The numbers in this table are calculated, not measured: surface energy, mean nearest-neighbour distance and electron affinity for 7 films that contain zinc, from PW91 runs in SIESTA 5.4.2.

```
crystal,crystal structure,film,surface energy (J/m²),mean nearest-neighbour distance (Å),electron affinity (eV)
Mg2ZnO3(001),Immm,9.1 Å,2.2,2.060,2.723
MgZnO2(11-20),P3m1,9.9 Å,1.3,1.958,3.632
ZnO(10-10),wurtzite,5.6 Å,1.0,1.909,4.528
ZnCdO2(110),P4/mmm,4.5 Å,0.6,2.163,4.529
MgZnTe2(100),Pmn2_1,6.7 Å,0.3,2.689,2.994
ZnS2(001),Pa-3,6.0 Å,0.2,2.231,3.724
ZnCdTe2(11-20),R3m,4.5 Å,0.2,2.686,3.223
```

Of all crystals in the table, MgZnTe2(100) has the largest mean nearest-neighbour distance (2.689 Å) and ZnO(10-10) the smallest mean nearest-neighbour distance (1.909 Å). On the whole, crystals with a larger mean nearest-neighbour distance have a lower surface energy, though not every pair follows this. Compare Mg2ZnO3(001) with ZnO(10-10): mean nearest-neighbour distance is 2.060 Å and 1.909 Å, surface energy is 2.2 J/m² and 1.0 J/m². So Mg2ZnO3(001) has the larger mean nearest-neighbour distance but the higher surface energy.